This table holds lattice parameter a, elastic constant C13 and bulk modulus for 13 crystals of space group P3m1 that contain carbon. The calculations used r2SCAN as implemented in the unnamed plane-wave code.

| crystal | a (Å) | C13 (GPa) | bulk modulus (GPa) |
|---|---|---|---|
| HfSiC2 | 3.32 | 103.01 | 174.4 |
| TiNb2GeC4 | 3.39 | 157.77 | 184.4 |
| TiCrSiC3 | 3.17 | 106.72 | 187.9 |
| GeC | 3.23 | 49.81 | 189.9 |
| TiWSiC3 | 3.18 | 126.80 | 211.4 |
| Zr2HfC2N | 3.29 | 120.55 | 244.5 |
| Ta2NbVC2 | 3.07 | 133.66 | 249.4 |
| ZrHf2C2N | 3.27 | 123.06 | 250.6 |
| Hf2VCN2 | 3.17 | 156.82 | 253.5 |
| Hf2NbC2N | 3.23 | 153.60 | 269.6 |
| Ta3MoC2 | 3.10 | 156.93 | 273.6 |
| Hf2TaC2N | 3.22 | 162.13 | 276.9 |
| NbMoCN | 2.93 | 187.37 | 329.4 |

The elastic constant C13 is highest for NbMoCN, with 187.37 GPa, and lowest for GeC, with 49.81 GPa. A higher bulk modulus tends to go with a higher elastic constant C13. Compare ZrHf2C2N and TiNb2GeC4. ZrHf2C2N has a higher bulk modulus (250.6 GPa, against 184.4 GPa for TiNb2GeC4), but a lower elastic constant C13 (123.06 GPa, against 157.77 GPa). Compare TiCrSiC3 and GeC. Their bulk modulus is almost the same, 187.9 GPa and 189.9 GPa, but the elastic constant C13 differs: 106.72 GPa against 49.81 GPa.